### Results for crystals that contain silicon: formation energy, minimum direct gap and effective electron mass

I've put the formation energy, minimum direct gap and effective electron mass of 12 crystals that contain silicon into the table below. The figures come from r2SCAN calculations run in GPAW.

```
crystal            formation energy (eV/atom)  minimum direct gap (eV)  electron mass (mₑ)
HfSiO4 (P-6m2)                          -3.16                      5.4                 0.7
Si3SnO8 (P-4m2)                         -2.49                      4.4                 0.8
Si3CO8 (P3)                             -2.35                      6.5                 0.6
Na2ZnSiO4 (Pc)                          -2.31                      4.1                 0.4
SiGeO4 (I4_1md)                         -2.29                      3.9                 0.4
Si2GeSnO8 (Pmmm)                        -2.16                      3.2                 0.3
CdMoSiO6 (P312)                         -2.11                      2.5                 1.2
SnSiO4 (Pmma)                           -2.08                      3.1                 0.6
MgSiAs2O8 (Amm2)                        -1.75                      3.1                 0.4
Na2CdSiS4 (I-42m)                       -1.05                      2.9                 0.3
Si7SnC8 (P3m1)                          -0.11                      3.0                 0.4
SiGe2 (Imma)                             0.01                      0.6                 0.2
```

There is a general tendency for the minimum direct gap to be smaller where the formation energy is higher. MgSiAs2O8 has a higher formation energy than CdMoSiO6 (-1.75 eV/atom against -2.11 eV/atom), but its minimum direct gap, 3.1 eV, is larger than that of CdMoSiO6, 2.5 eV. The 9 crystals that contain oxygen have a mean formation energy of -2.30 eV/atom, compared with -0.38 eV/atom for the rest.